This table summarises the volume per atom, static permittivity and formation energy of 12 crystals that contain lithium. Each value comes from a PBE calculation run in VASP.

```
crystal      structure  volume per atom (Å³)  static relative permittivity  formation energy (eV/atom)
Li6TeO6            R-3                 10.18                          9.04                       -1.78
Li4HN           I4_1/a                  9.64                         11.70                       -0.41
Sr2Li2Mg2O5      P-3m1                 12.05                         16.07                       -2.35
LiAl5S8          F-43m                 18.19                         11.20                       -1.12
CsLiH4SO5           Cm                 13.27                          6.37                       -1.42
Sr2LiReO6        Fm-3m                 12.54                         39.33                       -2.33
LiNbO3            P4mm                 12.87                         37.97                       -2.56
Li2PdO2           Immm                 10.63                         12.15                       -1.39
Li3BrCl2         P-6m2                 18.69                         22.95                       -1.71
NaLiCl2           R-3m                 19.97                         11.76                       -1.82
NaLi2C3N3O3         Cm                 12.60                          7.93                       -1.01
LiYSeO            P3m1                 19.17                         12.32                       -2.18
```

On the whole, the static permittivity tends to fall as the formation energy rises. For Li4HN and CsLiH4SO5 the pattern is reversed: Li4HN has the higher formation energy (-0.41 eV/atom vs -1.42 eV/atom) but the higher static permittivity (11.70 vs 6.37). The highest static permittivity in the table belongs to Sr2LiReO6, at 39.33, and the lowest to CsLiH4SO5, at 6.37.